### Crystals that contain cadmium: calculated refractive index, band gap, birefringence and shear modulus

The table gives the refractive index, band gap, birefringence and shear modulus of 7 crystals that contain cadmium, all of which I computed at the PBEsol level using VASP 6.6.1.

```
crystal,long-wavelength refractive index,band gap (eV),"birefringence, extraordinary less ordinary index",shear modulus (GPa)
CdCN2 (I-42d),1.87,2.56,0.413,11.94
K3CdH5 (I4/mcm),1.79,3.35,0.025,12.15
K6ZnCdH10 (I-42m),1.78,3.43,0.022,12.22
K2CdH4 (I4/mmm),2.15,1.02,-0.192,16.18
Mg3CdS4 (P-43m),2.14,2.62,0.000,18.03
ZrCdO3 (R32),2.25,2.43,-0.065,41.11
Ti2ZnCdO6 (R3),2.41,3.07,-0.216,53.72
```

Crystals with a higher birefringence tend to have a lower shear modulus. Compare Mg3CdS4 and K2CdH4. The birefringence of Mg3CdS4 is higher (0.000 against -0.192), but its shear modulus is higher (18.03 GPa against 16.18 GPa), contrary to the tendency.